### Comparing degree of spin polarisation near the Fermi level and maximum atomic spin moment across crystals that contain nickel

This table lists the degree of spin polarisation near the Fermi level and maximum atomic spin moment of 13 crystals that contain nickel. The values were calculated with r2SCAN in the unnamed plane-wave code. These calculations start from structures that had already been relaxed with PBEsol. The calculations did not produce the mean atomic mass. It was worked out from the formula.

| crystal | mean atomic mass (u) | degree of spin polarisation (%) | max. spin moment of an atom (μB) |
|---|---|---|---|
| CoNiW4 (R-3m) | 142.16 | 4.9 | 1.3 |
| FeNi2Pt (Cmmm) | 92.08 | 56.5 | 3.2 |
| Fe4CoNiPt2 (Cm) | 91.40 | 59.7 | 3.1 |
| Ni6Pt (R-3m) | 78.18 | 73.9 | 0.9 |
| CoNi6Pt (Pmm2) | 75.77 | 78.0 | 2.1 |
| CoNiCu4 (R-3m) | 61.97 | 10.1 | 1.9 |
| CoNiCu (I4mm) | 60.39 | 61.2 | 2.0 |
| Co2NiCu (Cm) | 60.03 | 68.3 | 2.0 |
| Co3Ni4Cu (P2/m) | 59.39 | 67.8 | 2.0 |
| Fe2CoNi2 (R-3m) | 57.60 | 67.2 | 2.8 |
| Fe5CoNi2 (Cmm2) | 56.94 | 55.8 | 2.9 |
| Ni8CN (P4/mmm) | 49.56 | 62.0 | 0.8 |
| FeNiP4 (P2/m) | 39.74 | 16.3 | 0.7 |

CoNi6Pt has a degree of spin polarisation near the Fermi level of 78.0 %. This is the highest degree of spin polarisation near the Fermi level in the table. CoNiW4 has the lowest degree of spin polarisation near the Fermi level, at 4.9 %. In this table, the maximum atomic spin moment and the degree of spin polarisation near the Fermi level are not clearly related.